For 6 point defects in crystals that contain oxygen, the table gives the gap between filled and empty levels and maximum atomic spin moment as calculated in VASP at the r2SCAN+D4 level. All structures had been relaxed beforehand with PBE.

| crystal | crystal structure | defect | gap between filled and empty levels (eV) | max. spin moment of an atom (μB) |
|---|---|---|---|---|
| Li2CuO2 | Immm | Li interstitial, cell of 26 atoms | 0.00 | 0.518 |
| AlGaO3 | Cm | Ga vacancy (6-fold site), cell of 29 atoms | 0.00 | 0.535 |
| ZnBeO2 | P3m1 | Zn vacancy, cell of 35 atoms | 0.02 | 0.348 |
| Mg3ZnO4 | P4/mmm | N-doped, +1.6% biaxial strain in the (001) plane, cell of 32 atoms | 0.23 | 0.324 |
| Si2N2O | Cmc2_1 | Si vacancy, cell of 29 atoms | 0.74 | 0.638 |
| SiO2 | P4_2/mnm | P-doped, −3.6% biaxial strain in the (001) plane, cell of 24 atoms | 1.29 | 0.421 |

Sorting the rows by maximum atomic spin moment leaves the gap between filled and empty levels without any recognisable pattern.